10 films that contain oxygen with their electron affinity and band gap, calculated with LDA in GPAW. Prior structure relaxation: PBEsol.

| crystal | crystal structure | film | electron affinity (eV) | band gap (eV) |
|---|---|---|---|---|
| CdO(11-20) | wurtzite | 9.1 Å | 5.72 | 0.533 |
| GeO2(001) | rutile | 4.3 Å | 6.62 | 0.580 |
| GeSnO4(001) | P2_1/c | 10.2 Å | 6.63 | 0.791 |
| LiGaO2(100) | Pna2_1 | 10.8 Å | 4.12 | 1.916 |
| Ga2O3(100) | C2/m | 17.9 Å | 5.22 | 2.163 |
| SiGeO4(001) | P2_1 | 7.0 Å | 4.99 | 3.074 |
| Al2O3(0001) | R-3c | 4.3 Å | 2.46 | 3.523 |
| Al5GaO9(0001) | – | 13 Å, Ga at the surface | 2.62 | 4.018 |
| Y2O3(0001) | P-3m1 | 17.3 Å | 2.47 | 4.219 |
| SiO2(100) | rutile | 18.9 Å | 4.16 | 4.637 |

Where electron affinity is larger, band gap is mostly smaller. SiO2(100) and Al2O3(0001) go against this. SiO2(100) has the larger electron affinity (4.16 eV against 2.46 eV) but a larger band gap (4.637 eV against 3.523 eV).

LiGaO2(100) and SiO2(100) have nearly the same electron affinity (4.12 eV, 4.16 eV) but clearly different band gap (1.916 eV, 4.637 eV). Band gap is largest for SiO2(100) (4.637 eV) and smallest for CdO(11-20) (0.533 eV). The 3 crystals that contain germanium have a mean band gap of 1.482 eV, the others 3.001 eV.